This table contains the mean nearest-neighbour distance and band gap of 18 crystals that contain barium. All values were obtained from calculations with optB88-vdW in VASP 6.6.1.

```
crystal	structure	mean nearest-neighbour distance (Å)	band gap (eV)
Ba2YSbO6	Fm-3m	2.230	3.74
Ba2LuSbO6	Fm-3m	2.223	3.35
BaZrO3	cubic perovskite	2.287	3.19
Ba2SnO4	I4/mmm	2.243	2.61
BaSrZrTiO6	F-43m	2.172	2.40
BaZnO2	Cmcm	2.189	2.24
BaTiO3	Amm2	2.082	2.16
Ba2ZrTiO6	P4/mmm	2.194	1.75
Ba2HfTiO6	P4/mmm	2.191	1.75
BaZrAl2O6	P4/mmm	2.010	1.74
Ba3Sn2O7	I4/mmm	2.248	1.73
BaAlSiH	P3m1	2.151	0.77
Ba2GaSbO6	P4/mmm	2.167	0.00
BaAu2	P6/mmm	3.043	0.00
BaGaGeF	P4/nmm	2.663	0.00
BaAgBi	P6_3/mmc	3.160	0.00
BaAlGeF	P4/nmm	2.642	0.00
Ba2TiNbO6	P4/mmm	2.193	0.00
```

The mean nearest-neighbour distance does not appear to follow the band gap in any consistent way across this set of crystals.